Density of states near the Fermi level and Fermi velocity across crystals of two elements

For 11 crystals of two elements we have calculated the density of states near the Fermi level and Fermi velocity with revTPSS, using VASP, and the results are collected in the following table. The geometries entering these calculations come from a prior relaxation with LDA.

| crystal | DOS within 0.2 eV of the Fermi level (states/eV per atom) | mean Fermi velocity (×10⁵ m/s) |
|---|---|---|
| NiPd (R-3m) | 1.31 | 3.2 |
| TiTa (Cmmm) | 1.63 | 3.8 |
| NiPt (R-3m) | 1.15 | 3.8 |
| NiRu (R-3m) | 1.21 | 4.0 |
| TiW (Cmmm) | 1.29 | 4.3 |
| TiRe (Cmmm) | 0.93 | 4.8 |
| TiMo (Cmmm) | 1.07 | 4.9 |
| MoAs (NiAs type) | 0.48 | 5.5 |
| MnBi (NiAs type) | 0.47 | 5.7 |
| MoP (NiAs type) | 0.41 | 6.2 |
| MoN (NiAs type) | 0.45 | 7.3 |

The density of states near the Fermi level ranges from 0.41 states/eV per atom for MoP up to 1.63 states/eV per atom for TiTa. We can see a general tendency here: where the Fermi velocity is higher, the density of states near the Fermi level is mostly lower. Looking closely, TiW and NiPt do not fit the pattern. The Fermi velocity is 4.3 ×10⁵ m/s for TiW and 3.8 ×10⁵ m/s for NiPt, while the density of states near the Fermi level is 1.29 states/eV per atom for TiW and 1.15 states/eV per atom for NiPt, so the density of states near the Fermi level of TiW is higher. In the series MoN 0.45 states/eV per atom, MoP 0.41 states/eV per atom, MoAs 0.48 states/eV per atom, only one element changes, moving down a group of the periodic table, yet the density of states near the Fermi level neither rises nor falls all the way. The 4 crystals that contain molybdenum have a mean density of states near the Fermi level of 0.60 states/eV per atom, while the remaining ones average 1.14 states/eV per atom.